## Minimum optical phonon frequency and volume per atom across crystals of three elements

The following table gives minimum optical phonon frequency and volume per atom for 18 crystals of three elements. The values were obtained from PBE+D4 calculations performed with VASP 6.6.1. The mean atomic mass is not a calculated result but follows directly from the chemical formula.

<table>
<tr><th>crystal</th><th>min. optical phonon at Γ (cm⁻¹)</th><th>volume per atom (Å³)</th><th>mean atomic mass (u)</th></tr>
<tr><td>KCdF3 (cubic perovskite)</td><td>−29.8</td><td>17.597</td><td>42</td></tr>
<tr><td>In2SeS (P-6m2)</td><td>20.4</td><td>27.598</td><td>85</td></tr>
<tr><td>ZnCdSe2 (P3m1)</td><td>35.1</td><td>25.641</td><td>84</td></tr>
<tr><td>In2TeSe (R3m)</td><td>35.3</td><td>32.123</td><td>109</td></tr>
<tr><td>Ag3Br2Cl (P-3m1)</td><td>37.1</td><td>22.671</td><td>86</td></tr>
<tr><td>Ga2SiTe (P3m1)</td><td>39.2</td><td>25.322</td><td>74</td></tr>
<tr><td>CaIn2Si2 (P4mm)</td><td>46.2</td><td>27.199</td><td>65</td></tr>
<tr><td>CaCdBr4 (P2/m)</td><td>49.7</td><td>30.510</td><td>79</td></tr>
<tr><td>Zn2TeSe (P-4m2)</td><td>52.2</td><td>25.409</td><td>84</td></tr>
<tr><td>Li2CuSb (Heusler)</td><td>60.9</td><td>15.298</td><td>50</td></tr>
<tr><td>ZnCdO2 (P3m1)</td><td>62.6</td><td>14.255</td><td>52</td></tr>
<tr><td>Li2AgSb (Heusler)</td><td>71.4</td><td>16.958</td><td>61</td></tr>
<tr><td>RbLi2Sb (Heusler)</td><td>92.5</td><td>24.867</td><td>55</td></tr>
<tr><td>InBP2 (P-4m2)</td><td>105.7</td><td>17.506</td><td>47</td></tr>
<tr><td>Al5CuS8 (F-43m)</td><td>123.6</td><td>17.346</td><td>32</td></tr>
<tr><td>GaInN2 (P-4m2)</td><td>144.0</td><td>13.426</td><td>53</td></tr>
<tr><td>NaHF2 (R-3m)</td><td>153.0</td><td>12.166</td><td>15</td></tr>
<tr><td>Li2MgO2 (P-3m1)</td><td>298.3</td><td>8.550</td><td>14</td></tr>
</table>

Minimum optical phonon frequency and volume per atom broadly run against each other in this set, with a higher minimum optical phonon frequency usually matched by a smaller volume per atom. The tendency does not hold for CaCdBr4 compared with KCdF3. Although the minimum optical phonon frequency of CaCdBr4 is higher, 49.7 cm⁻¹ as opposed to −29.8 cm⁻¹, its volume per atom of 30.510 Å³ is larger than the 17.597 Å³ of KCdF3. Averaged over the 4 crystals that contain lithium, the minimum optical phonon frequency is 130.8 cm⁻¹. For the remaining crystals the mean is 62.5 cm⁻¹. Among the crystals listed, Li2MgO2 has the highest minimum optical phonon frequency (298.3 cm⁻¹) and KCdF3 the lowest (−29.8 cm⁻¹). In the table of phonon frequencies, a negative value denotes an imaginary frequency. Its presence indicates that the structure is not stable in this form.